For 7 crystals that contain cadmium we calculated the band gaps with AM05, using Quantum ESPRESSO. The results are collected in the table below. The crystal structures used in these calculations had previously been relaxed with r2SCAN. The column for mean atomic mass requires no calculation, since it is fixed by the formula of each crystal.

| crystal | structure | band gap (eV) | mean atomic mass (u) |
|---|---|---|---|
| CdO2 | Pa-3 | 1.228 | 48 |
| TaCd2N3 | C2/m | 1.060 | 75 |
| CdSiAs2 | I-42d | 0.553 | 73 |
| Zn3CdHgSe5 | Imm2 | 0.390 | 90 |
| MgZnCd2O4 | P3m1 | 0.267 | 47 |
| MgCd2SnO4 | P3m1 | 0.000 | 54 |
| Cd3Sb2 | Pn-3m | 0.000 | 116 |

The data show no consistent trend linking the band gap to the mean atomic mass.

Calculations with AM05 usually give band gaps smaller than the measured ones, and the values here should be read with this in mind.